## Computed c-axis product of resistivity and mean free path and c-axis Drude plasma energy for crystals of the WC type

The table lists the calculated c-axis product of resistivity and mean free path and c-axis Drude plasma energy of 8 crystals of the WC type, obtained with PBE in FLEUR MaX-R8.1. Structural relaxation was carried out beforehand with PBEsol.

```
crystal  c-axis product of resistivity and mean free path (×10⁻¹⁶ Ω m²)  c-axis Drude plasma energy (eV)
LiPd                                                              31.30                              3.5
TiAl                                                              12.05                              3.6
InAg                                                              11.56                              7.4
CdPd                                                              11.15                              7.2
ZnPt                                                               7.13                              8.9
IrRu                                                               4.72                              8.1
RuOs                                                               4.11                              9.4
FeRu                                                               3.89                              7.7
```

The c-axis Drude plasma energy ranges from 3.5 eV for LiPd to 9.4 eV for RuOs. Crystals with a higher c-axis Drude plasma energy tend to have a smaller c-axis product of resistivity and mean free path. Against this tendency, ZnPt has a higher c-axis Drude plasma energy than FeRu (8.9 eV and 7.7 eV) and still a larger c-axis product of resistivity and mean free path (7.13 ×10⁻¹⁶ Ω m² and 3.89 ×10⁻¹⁶ Ω m²). For the 3 crystals that contain ruthenium, the mean c-axis Drude plasma energy is 8.4 eV, compared with 6.1 eV for the rest.